### Electron affinity, ionisation energy and minimum direct gap for a set of films that contain magnesium

Calculations with PBEsol+D3 in SIESTA supply the electron affinity, ionisation energy and minimum direct gap of 11 films that contain magnesium, and these values make up the table below. The crystal structures used here had previously been relaxed with PBEsol.

| crystal | crystal structure | film | electron affinity (eV) | ionisation energy (eV) | minimum direct gap (eV) |
|---|---|---|---|---|---|
| Na2MgCl4(100) | Pbam | 13.7 Å | 2.36 | 6.48 | 4.12 |
| MgSiN2(100) | Pna2_1 | 13.2 Å | 2.37 | 4.68 | 2.41 |
| MgZnO2(10-10) | R-3m | 4.3 Å | 2.78 | 3.86 | 1.08 |
| Mg3P2(11-20) | P-3m1 | 12.4 Å | 3.19 | 4.16 | 0.97 |
| MgZnTe2(11-20) | R3m | 6.6 Å | 3.34 | 5.40 | 2.19 |
| Mg3ZnS4(11-20) | R-3m | 7.3 Å | 3.35 | 5.10 | 1.75 |
| MgZnCd2S4(010) | Cm | 6.0 Å | 3.54 | 6.20 | 2.66 |
| Mg2HgTe2Se(100) | Imm2 | 9.0 Å | 3.77 | 5.48 | 1.71 |
| MgCd3S4(010) | P2_1/m | 3.8 Å | 4.09 | 5.45 | 1.36 |
| MgZn4S5(100) | I-4 | 4.3 Å | 4.10 | 6.36 | 2.44 |
| MgZn5O6(10-10) | P31m | 14.6 Å | 4.49 | 6.02 | 1.53 |

The ionisation energy is highest for Na2MgCl4(100), which reaches 6.48 eV, and lowest for MgZnO2(10-10), which has 3.86 eV. On the whole, crystals with a higher ionisation energy also have a larger minimum direct gap. Consider, as a counterexample, MgZn5O6(10-10) and MgSiN2(100). The ionisation energy is 6.02 eV for MgZn5O6(10-10) and 4.68 eV for MgSiN2(100), whereas the minimum direct gap is 1.53 eV and 2.41 eV, so the minimum direct gap of MgZn5O6(10-10) is smaller despite its higher ionisation energy. A further exception should be recorded. Of Mg2HgTe2Se(100) and MgZnTe2(11-20), it is Mg2HgTe2Se(100) that has the higher ionisation energy (5.48 eV, compared with 5.40 eV for MgZnTe2(11-20)). Nevertheless, its minimum direct gap is smaller, with 1.71 eV for Mg2HgTe2Se(100) and 2.19 eV for MgZnTe2(11-20).